**Nitrogen-doped crystals compared by distance to the site's neighbours, change in volume per atom and substitution energy**

This table covers 9 nitrogen-doped crystals. It shows distance to the site's neighbours, change in volume per atom and substitution energy. Each value is a SevenNet-0 result from SevenNet.

| crystal | crystal structure | defect | mean distance to neighbours (Å) | change in volume (%) | substitution energy (eV) |
|---|---|---|---|---|---|
| YC2 | I4/mmm | N-doped, cell of 24 atoms | 1.292 | −1.186 | −1.2 |
| ZrHf3O8 | Pmm2 | N-doped, cell of 24 atoms | 2.088 | −0.019 | 5.1 |
| Ba2ScTaO6 | Amm2 | N-doped, cell of 30 atoms | 2.006 | −0.016 | 4.5 |
| SrCuO2 | P4/mmm | N-doped, cell of 32 atoms | 1.884 | 0.151 | 3.9 |
| IrRuO4 | Cmmm | N-doped, −1.5% biaxial strain in the (100) plane, cell of 24 atoms | 1.915 | 0.230 | 2.9 |
| NbSi2BiO8 | I-4m2 | N-doped, cell of 36 atoms | 1.753 | 0.242 | 3.6 |
| Zn2GeSnO6 | R3 | N-doped, cell of 40 atoms | 2.037 | 0.323 | 4.1 |
| Cd2SnO4 | Imma | N-doped, cell of 28 atoms | 2.205 | 0.458 | 4.4 |
| LiNbO3 | R-3 | N-doped, cell of 40 atoms | 2.193 | 0.954 | 4.8 |

Substitution energy spans from −1.2 eV for N-doped YC2 to 5.1 eV for N-doped ZrHf3O8. So N-doped ZrHf3O8 has the highest substitution energy and N-doped YC2 the lowest substitution energy. Look at substitution energy and distance to the site's neighbours side by side. A higher substitution energy usually comes with a larger distance to the site's neighbours. Take N-doped ZrHf3O8 and N-doped Cd2SnO4. N-doped ZrHf3O8 has the higher substitution energy, 5.1 eV against 4.4 eV. But its distance to the site's neighbours is smaller, 2.088 Å against 2.205 Å.

Each defect is neutral. The energies count atoms as exchanged with the pure elements.